The following table gathers 6 crystals of space group P4/mmm, together with their lattice parameter a, density and bulk modulus as calculated at the PBE+D3 level in SIESTA 5.4.2.

```
crystal,a (Å),density (g/cm³),bulk modulus (GPa)
CsAgF2,3.9648,5.3,33.51
CsNaF2,3.9964,3.6,30.73
Ba2ZnHgO4,4.0250,6.6,51.80
CsKF2,4.0958,3.6,26.95
CsRbF2,4.1652,4.2,24.18
Cs2AgSbI6,6.0584,4.7,19.39
```

As for the bulk modulus, the two ends of the range are marked by Ba2ZnHgO4 with 51.80 GPa and by Cs2AgSbI6 with 19.39 GPa. As a rule, though not without exceptions, the crystals whose lattice parameter a is larger are those whose bulk modulus is lower. You can see an exception in Ba2ZnHgO4 and CsAgF2: Ba2ZnHgO4 has the larger lattice parameter a of the two, 4.0250 Å compared with 3.9648 Å, and still its bulk modulus (51.80 GPa) is higher than that of CsAgF2 (33.51 GPa).